Calculated volume per atom and band gap of crystals that contain sulfur

This table holds calculated volume per atom and band gap of 10 crystals that contain sulfur. Method: r2SCAN+rVV10, program: VASP. Mean atomic mass is fixed by the formula, so it is not a result of these calculations.

| crystal | structure | mean atomic mass (u) | volume per atom (Å³) | band gap (eV) |
|---|---|---|---|---|
| Na2S3 | Cmc2_1 | 28.43 | 20.60 | 1.491 |
| WMo3S8 | P-6m2 | 60.68 | 18.06 | 1.012 |
| In2S3 | R-3m | 65.16 | 22.43 | 0.950 |
| MoS3 | Pnma | 48.03 | 24.39 | 0.872 |
| Sn8Se5S3 | P1 | 90.04 | 26.33 | 0.857 |
| ZnCdC2S6 | R-3 | 39.42 | 18.33 | 0.784 |
| Hg2TeS | P-4m2 | 140.21 | 30.20 | 0.000 |
| ReSeS | P-3m1 | 99.08 | 18.90 | 0.000 |
| TaWSe2S2 | P3m1 | 97.81 | 20.10 | 0.000 |
| Hf2CS2 | I4/mmm | 86.62 | 20.33 | 0.000 |

The band gap and the mean atomic mass tend to move in opposite directions: a larger band gap mostly comes with a lower mean atomic mass. Compare In2S3 and ZnCdC2S6: the band gap is larger for In2S3 (0.950 eV, against 0.784 eV), but the mean atomic mass is higher (65.16 u, against 39.42 u).